**Crystals of three elements: longitudinal speed of sound and minimum optical phonon frequency**

Calculated with PBEsol in VASP 6.6.1, the longitudinal speed of sound and minimum optical phonon frequency of 12 crystals of three elements are set out below.

```json
[
  {"crystal": "B3P2N (Imm2)", "longitudinal speed of sound (km/s)": 12.1, "min. optical phonon at Γ (cm⁻¹)": 286.51},
  {"crystal": "GeSiC2 (P-4m2)", "longitudinal speed of sound (km/s)": 9.6, "min. optical phonon at Γ (cm⁻¹)": 282.21},
  {"crystal": "TiSi2C3 (P6_3mc)", "longitudinal speed of sound (km/s)": 9.5, "min. optical phonon at Γ (cm⁻¹)": 53.19},
  {"crystal": "ZrMoN (P3m1)", "longitudinal speed of sound (km/s)": 6.8, "min. optical phonon at Γ (cm⁻¹)": 160.04},
  {"crystal": "Mg3GaC (Pm-3m)", "longitudinal speed of sound (km/s)": 6.5, "min. optical phonon at Γ (cm⁻¹)": 134.26},
  {"crystal": "HfWC2 (P4/mmm)", "longitudinal speed of sound (km/s)": 6.5, "min. optical phonon at Γ (cm⁻¹)": 143.81},
  {"crystal": "Al8SbAs7 (Pmm2)", "longitudinal speed of sound (km/s)": 5.6, "min. optical phonon at Γ (cm⁻¹)": 52.97},
  {"crystal": "TiPtSi (half-Heusler)", "longitudinal speed of sound (km/s)": 5.6, "min. optical phonon at Γ (cm⁻¹)": 258.35},
  {"crystal": "MgNi2Ge (Heusler)", "longitudinal speed of sound (km/s)": 5.3, "min. optical phonon at Γ (cm⁻¹)": 138.30},
  {"crystal": "Mg6Te5Se (Cm)", "longitudinal speed of sound (km/s)": 3.8, "min. optical phonon at Γ (cm⁻¹)": 37.94},
  {"crystal": "InPS4 (I-4)", "longitudinal speed of sound (km/s)": 3.5, "min. optical phonon at Γ (cm⁻¹)": 80.62},
  {"crystal": "In4SeS3 (Pm)", "longitudinal speed of sound (km/s)": 3.3, "min. optical phonon at Γ (cm⁻¹)": 38.02}
]
```

Crystals with a higher minimum optical phonon frequency tend to have a higher longitudinal speed of sound as well. TiPtSi is an exception: its minimum optical phonon frequency is higher than that of TiSi2C3 (258.35 cm⁻¹ against 53.19 cm⁻¹), yet its longitudinal speed of sound is lower (5.6 km/s against 9.5 km/s). Compare TiSi2C3 and Al8SbAs7: the minimum optical phonon frequency differs little (53.19 cm⁻¹ against 52.97 cm⁻¹), while the longitudinal speed of sound differs markedly (9.5 km/s against 5.6 km/s).